### Calculated band gaps of crystals that contain silicon

Below are 15 crystals that contain silicon. The band gaps in the table come from HSE03 calculations run in the unnamed code. These runs start from structures that had already been relaxed with PBEsol. The mean atomic mass follows from the formula alone and was not computed.

| crystal | band gap (eV) | mean atomic mass (u) |
|---|---|---|
| Mg2SiGeO6 (R3) | 6.343 | 24.5 |
| SiO2 (P4_12_12) | 7.101 | 20.0 |
| SiGeSn2O8 (P-1) | 3.183 | 38.8 |
| Si3As4 (P31c) | 0.574 | 54.8 |
| SiGe3O8 (C2/m) | 3.992 | 31.2 |
| Sc2SiGeO7 (Cm) | 6.257 | 27.5 |
| ZnSiN2 (Pna2_1) | 4.679 | 30.4 |
| SnSiO4 (Cmmm) | 3.738 | 35.1 |
| Mg2HfSiO6 (R3) | 6.492 | 35.1 |
| TiSi2O6 (C222) | 5.768 | 22.2 |
| BeSiN2 (Pna2_1) | 6.226 | 16.3 |
| Ga2SiGeO7 (Cm) | 4.712 | 32.0 |
| WSiO4 (Cmmm) | 0.000 | 46.0 |
| ZrSiGe2O8 (Cmm2) | 3.860 | 32.7 |
| TiPdSi (half-Heusler) | 1.002 | 60.8 |

The band gap ranges from 0.000 eV for WSiO4 up to 7.101 eV for SiO2. There is a tendency for the mean atomic mass to be lower where the band gap is larger. An exception to this is Mg2HfSiO6 compared with ZnSiN2. Its band gap is larger (6.492 eV against 4.679 eV), and still its mean atomic mass (35.1 u) is higher than that of ZnSiN2 (30.4 u).

These results do not establish that all the crystals can be made, and some of them have only been described on paper.